Here you'll find 8 films with (0001) faces. For each, the surface energy and mean nearest-neighbour distance were calculated with PET-OMat-S in UPET 0.3.1.

| crystal | crystal structure | film | surface energy (J/m²) | mean nearest-neighbour distance (Å) |
|---|---|---|---|---|
| AlN(0001) | P6_3/mmc | 6.3 Å | 0.753 | 1.914 |
| MnNiO3(0001) | R-3 | 9.1 Å | 0.902 | 1.917 |
| In2Pt3(0001) | P6_3/mmc | 20.6 Å | 0.668 | 2.763 |
| LaCl3(0001) | P6_3/m | 8.6 Å | 0.273 | 2.813 |
| Hf(0001) | hcp | 7.5 Å | 1.850 | 3.088 |
| Mg3Sn(0001) | P6_3/mmc | 10.4 Å | 0.492 | 3.122 |
| Pb(0001) | hcp | 8.9 Å | 0.266 | 3.495 |
| K3Sb(0001) | P6_3/mmc | 10.7 Å | 0.168 | 3.590 |

There is a general tendency here: the mean nearest-neighbour distance is mostly smaller where the surface energy is higher. Hf(0001) doesn't follow this tendency: its surface energy is higher than that of AlN(0001) (1.850 J/m² against 0.753 J/m²), yet its mean nearest-neighbour distance is larger (3.088 Å against 1.914 Å).